**Point defects in crystals that contain molybdenum: outward shift of the neighbours, maximum shift of a host atom, defect formation energy and density of states near the Fermi level**

Below are 7 point defects in crystals that contain molybdenum with their outward shift of the neighbours, maximum shift of a host atom, defect formation energy and density of states near the Fermi level. All values were calculated with PBEsol using VASP 6.6.1.

| crystal | crystal structure | defect | mean outward shift of neighbours (Å) | max. shift of a host atom (Å) | defect formation energy (eV) | DOS within 0.4 eV of the Fermi level (states/eV per atom) |
|---|---|---|---|---|---|---|
| MoSi2C3 | P3m1 | C-on-Mo antisite (site 1 of 2), cell of 48 atoms | -0.42 | 0.6 | 2.2 | 0.25 |
| ZrMoN2 | P-6m2 | Mo-on-Zr antisite, cell of 32 atoms | -0.09 | 0.2 | 3.0 | 0.45 |
| TaW6Mo | R-3m | Mo vacancy, cell of 31 atoms | -0.03 | 0.0 | 4.2 | 0.51 |
| Al10WMo | P312 | Al vacancy (site 3 of 5), cell of 35 atoms | -0.02 | 0.1 | 2.1 | 0.28 |
| HfMo2 | cubic Laves | Mo-on-Hf antisite, cell of 24 atoms | -0.02 | 0.0 | 1.9 | 0.64 |
| NbWMo | P3m1 | Nb-on-W antisite, cell of 27 atoms | 0.02 | 0.0 | 0.0 | 0.52 |
| ReMoS4 | – | S vacancy (next to 2 Mo and 1 Re), sheet, cell of 35 atoms | 0.10 | 0.3 | 1.3 | 0.33 |

Outward shift of the neighbours ranges from -0.42 Å for the C-on-Mo antisite in MoSi2C3 to 0.10 Å for the S vacancy in ReMoS4. As a rule, a larger outward shift of the neighbours goes with a lower defect formation energy, though not in every case. An exception: the Mo vacancy in TaW6Mo, with outward shift of the neighbours -0.03 Å, has a defect formation energy of 4.2 eV, while the C-on-Mo antisite in MoSi2C3, with outward shift of the neighbours -0.42 Å, has 2.2 eV. So the Mo vacancy in TaW6Mo has the larger outward shift of the neighbours, but its defect formation energy is higher.